# Computed distance to the site's neighbours and change in volume per atom for point defects in crystals that contain cobalt

For 10 point defects in crystals that contain cobalt, the distance to the site's neighbours and change in volume per atom were calculated with MACE-MPA-0 using MACE and are given below.

| crystal | crystal structure | defect | mean distance to neighbours (Å) | change in volume (%) |
|---|---|---|---|---|
| CoPtO2 | R-3m | 25% Cu | 2.014 | 0.85 |
| Co2B | I4/mcm | 12.5% C | 2.120 | -0.51 |
| Cr2CoO4 | spinel | Sb-doped, cell of 28 atoms | 2.136 | 3.78 |
| LaCo2P2 | I4/mmm | 10% Cl | 2.363 | 0.59 |
| TaCo2 | P6_3/mmc | 12.5% Fe | 2.379 | 0.40 |
| Co3Ni2Si10 | C2/m | 5% Al | 2.404 | 0.56 |
| TaCo3 | Cu3Au type | 25% W | 2.548 | -1.01 |
| TaNbCo6 | Fm-3m | Zr-doped, cell of 32 atoms | 2.633 | 1.08 |
| Co4PdPt3 | Pmmm | 8.33% Al | 2.647 | -0.43 |
| CoNi4Si10 | Immm | 5% In | 2.659 | 2.09 |

The largest distance to the site's neighbours belongs to CoNi4Si10 with 5% In (2.659 Å). The smallest belongs to CoPtO2 with 25% Cu (2.014 Å). For these crystals, the distance to the site's neighbours and the change in volume per atom appear unrelated. The distance to the site's neighbours hardly distinguishes Co2B with 12.5% C from Sb-doped Cr2CoO4, at 2.120 Å and 2.136 Å. The change in volume per atom, at -0.51 % and 3.78 %, does.